## Calculated mean nearest-neighbour distance and formation energy for crystals that contain bismuth

Listed here are 15 crystals that contain bismuth together with their mean nearest-neighbour distance and formation energy. The values come from MACE-MPA-0 calculations run in MACE. The mean atomic mass is not a result of the calculations. It follows directly from the formula.

| crystal | structure | mean atomic mass (u) | mean nearest-neighbour distance (Å) | formation energy (eV/atom) |
|---|---|---|---|---|
| InBi | R-3m | 161.90 | 3.50 | 0.043 |
| GeBi4 | I4/mmm | 181.71 | 3.24 | 0.158 |
| Mg2BiBr | R-3m | 84.37 | 2.97 | -0.579 |
| PtBiTe | P2_13 | 177.22 | 2.79 | -0.368 |
| LiCuRhBi | F-43m | 95.59 | 2.77 | -0.118 |
| GaBi | zinc blende | 139.35 | 2.76 | 0.007 |
| LiCo6Bi4 | P-6m2 | 108.77 | 2.61 | 0.370 |
| Bi4AsBrO4 | C2/m | 105.47 | 2.46 | -1.011 |
| BaCaYBiO6 | F-43m | 57.13 | 2.31 | -2.441 |
| LiPb2BiO6 | P4/mmm | 72.63 | 2.29 | -0.965 |
| KPb2BiO6 | I-42m | 75.85 | 2.28 | -1.142 |
| KLaNbBiO6 | F-43m | 57.59 | 2.23 | -2.312 |
| YIn2BiO6 | P-3m1 | 62.35 | 2.18 | -2.112 |
| KZr2BiO6 | Pmm2 | 52.65 | 2.18 | -2.716 |
| AlBiO3 | I4/mcm | 56.79 | 2.04 | -2.196 |

In most cases, a crystal whose mean nearest-neighbour distance is larger also has a higher mean atomic mass. Compare Mg2BiBr with GaBi: the mean nearest-neighbour distance is 2.97 Å for Mg2BiBr and 2.76 Å for GaBi, so Mg2BiBr has the larger mean nearest-neighbour distance. Its mean atomic mass, however, is lower, 84.37 u against 139.35 u.

Calculations of this kind do not show whether all of these crystals can be made, and some of them exist only on paper.